Calculated values of density and volume per atom for crystals of space group C2

We calculated the density and volume per atom of 8 crystals of space group C2 with PET-OMAD-S, using UPET, and collect the results in the table below. Unlike the other columns, the mean atomic mass does not result from the calculations and is obtained from the formula alone.

| crystal | density (g/cm³) | volume per atom (Å³) | mean atomic mass (u) |
|---|---|---|---|
| LiV2BiO7 | 4.722 | 13.741 | 39 |
| NaLiC2 | 1.488 | 15.055 | 13 |
| ScTaAlGaSi2 | 6.557 | 15.986 | 63 |
| ZnAlInTe2S2 | 4.653 | 26.844 | 75 |
| YSc2Al2InN6 | 5.404 | 11.052 | 36 |
| ScTaAl2Si2 | 5.818 | 15.985 | 56 |
| Si8Ge2SnC | 3.579 | 19.360 | 42 |
| AlGa3Ag4S8 | 4.593 | 20.883 | 58 |

With a volume per atom of 26.844 Å³, ZnAlInTe2S2 stands at the upper end of the range, while YSc2Al2InN6, at 11.052 Å³, marks the lower end. A larger volume per atom is, for most of the crystals, accompanied by a higher mean atomic mass. This trend is not without exceptions. NaLiC2 has a larger volume per atom than LiV2BiO7 (15.055 Å³ against 13.741 Å³), yet its mean atomic mass is lower (13 u against 39 u).